Calculated refractive index, effective electron mass, static permittivity and lattice parameter c for crystals with the rutile structure

This table collects calculated values for 6 crystals with the rutile structure. The properties shown are refractive index, effective electron mass, static permittivity and lattice parameter c, and every value comes from PBE calculations in Quantum ESPRESSO 7.5.

| crystal | long-wavelength refractive index | electron mass (mₑ) | static relative permittivity | c (Å) |
|---|---|---|---|---|
| GeO2 | 2.2 | 0.211 | 16 | 2.906 |
| PbCl2 | 2.0 | 0.630 | 20 | 4.464 |
| MgH2 | 2.0 | 0.479 | 10 | 3.012 |
| CdF2 | 1.6 | 0.432 | 8 | 3.562 |
| ZnF2 | 1.6 | 0.433 | 8 | 3.179 |
| CaF2 | 1.4 | 0.602 | 7 | 3.584 |

The crystal with the largest effective electron mass is PbCl2 (0.630 mₑ), and the one with the smallest effective electron mass is GeO2 (0.211 mₑ). Comparing any two crystals in the table, the one with the larger lattice parameter c will usually have the larger effective electron mass too. This is a general pattern rather than a rule without exceptions. We can see an exception when we compare CdF2 with MgH2. CdF2 has the larger lattice parameter c (3.562 Å against 3.012 Å), and yet its effective electron mass of 0.432 mₑ is smaller than the 0.479 mₑ of MgH2. For CdF2 the lattice parameter c is 3.562 Å, and for CaF2 it is 3.584 Å, which is very close. The effective electron mass of the two is not close at all: 0.432 mₑ compared with 0.602 mₑ.